Data set on crystals of two elements, with volume per atom and density

For 11 crystals of two elements, volume per atom and density were calculated with PBE+D4 in VASP and are given in the table. The mean atomic mass was derived from the formula alone.

| crystal | structure | volume per atom (Å³) | mean atomic mass (u) | density (g/cm³) |
|---|---|---|---|---|
| AlSn | WC type | 24.3 | 72.85 | 5.0 |
| WCl6 | R-3 | 26.0 | 56.65 | 3.6 |
| SiC | P6_3mc | 10.3 | 20.05 | 3.2 |
| GdIn3 | Cu3Au type | 24.4 | 125.43 | 8.5 |
| ZnAu | CsCl type | 15.6 | 131.18 | 14.0 |
| NaB | rock salt | 18.9 | 16.90 | 1.5 |
| Tl3Cu | Cu3Au type | 24.6 | 169.17 | 11.4 |
| PbS | rock salt | 26.1 | 119.63 | 7.6 |
| GaF | CsCl type | 15.2 | 44.36 | 4.9 |
| WF | R3m | 14.4 | 101.42 | 11.7 |
| W3Bi | Cu3Au type | 17.6 | 190.12 | 17.9 |

The density ranged from 1.5 g/cm³ for NaB to 17.9 g/cm³ for W3Bi. Where the mean atomic mass was higher, the density was mostly higher too. Against this tendency, GdIn3 had a higher mean atomic mass than WF (125.43 u and 101.42 u) but a lower density (8.5 g/cm³ and 11.7 g/cm³). Compared with WF, the crystal GdIn3 had the heavier atoms and still the lower density. This followed from density being mean atomic mass over volume per atom: the atoms of GdIn3 took up 24.4 Å³ each and those of WF 14.4 Å³.